**Films with (001) faces: electron affinity, ionisation energy and band gap**

The table below lists the electron affinity, ionisation energy and band gap of 7 films with (001) faces. All values were calculated with SCAN in VASP. A different method, r2SCAN, was used earlier to relax the crystal structures.

| crystal | crystal structure | film | electron affinity (eV) | ionisation energy (eV) | band gap (eV) |
|---|---|---|---|---|---|
| RbF(001) | rock salt | 14.4 Å | 0.4 | 6.068 | 5.7 |
| Al2Ge2O7(001) | C2/c | 9.1 Å | 4.3 | 8.305 | 4.0 |
| Cs3HF2(001) | Immm | 19.2 Å | 0.3 | 3.002 | 2.7 |
| NaIO4(001) | I4_1/a | 14.7 Å | 6.1 | 8.701 | 2.6 |
| BaO(001) | rock salt | 8.2 Å | 0.8 | 3.215 | 2.4 |
| YbS(001) | rock salt | 11.3 Å | 2.9 | 5.239 | 2.4 |
| YN(001) | rock salt | 17.2 Å | 2.8 | 3.367 | 0.6 |

There is a tendency here: a higher ionisation energy usually goes along with a larger electron affinity. The trend is not followed by RbF(001) and YN(001). The ionisation energy of RbF(001) is higher (6.068 eV, against 3.367 eV for YN(001)), while the electron affinity of RbF(001), at 0.4 eV, is smaller than the 2.8 eV of YN(001). The electron affinity runs from 0.3 eV for Cs3HF2(001) up to 6.1 eV for NaIO4(001).